## Computed maximum gap near the Fermi level and substitution energy of selected germanium-doped crystals

Table contents: maximum gap near the Fermi level and substitution energy of 19 germanium-doped crystals, from PBEsol calculations performed with VASP.

```
crystal	crystal structure	defect	max. gap near the Fermi level (eV)	substitution energy (eV)
GaAlN2	P3m1	Ge-doped, cell of 48 atoms	2.249	4.2
AlGaAsP	R3m	Ge-doped, cell of 28 atoms	1.185	1.7
GaIn3O6	R3	Ge-doped, cell of 40 atoms	1.111	1.0
K5CuSb2	R-3m	Ge-doped, +1.2% biaxial strain in the (0001) plane, cell of 32 atoms	0.341	1.8
CaFeP2O7	P-1	Ge-doped, cell of 44 atoms	0.570	2.3
Al2SbAs	R3m	Ge-doped, cell of 28 atoms	0.418	0.6
P3N5	Imm2	Ge-doped, cell of 32 atoms	2.549	3.4
Na3BiO4	P2/c	Ge-doped, cell of 32 atoms	1.857	-0.7
CaZn2P2	P-3m1	Ge-doped, cell of 30 atoms	0.481	1.5
Y2Si2O7	C2/m	Ge-doped, cell of 33 atoms	4.682	3.6
AlBiO3	R3c	Ge-doped, cell of 40 atoms	1.859	1.3
Al2InAs3	C222	Ge-doped, cell of 24 atoms	0.758	1.5
LiAl4Cu3O8	C2	Ge-doped, cell of 32 atoms	0.745	4.9
Al4BSbAs4	Cm	Ge-doped, cell of 30 atoms	0.348	1.1
Al2AsP	R3m	Ge-doped, +1.2% biaxial strain in the (0001) plane, cell of 28 atoms	1.082	2.0
AlInS3	R32	Ge-doped, cell of 30 atoms	0.599	2.5
Al5InSb6	Pm	Ge-doped, cell of 24 atoms	0.896	0.8
Al2GaP3	C222	Ge-doped, cell of 24 atoms	1.175	1.8
AlGaInP3	Imm2	Ge-doped, cell of 30 atoms	1.089	1.9
```

Within this table, substitution energy does not follow maximum gap near the Fermi level in any evident way. The 4 crystals that contain antimony have a mean maximum gap near the Fermi level of 0.501 eV, against 1.466 eV for the remainder. Ge-doped Y2Si2O7 has the largest maximum gap near the Fermi level in the table (4.682 eV), and Ge-doped K5CuSb2 has the smallest maximum gap near the Fermi level (0.341 eV). Ge-doped Al2InAs3 and Ge-doped LiAl4Cu3O8 have nearly equal maximum gap near the Fermi level (0.758 eV and 0.745 eV) but clearly different substitution energy (1.5 eV and 4.9 eV). All defects are neutral, and their energies refer to exchange of atoms with the pure elements.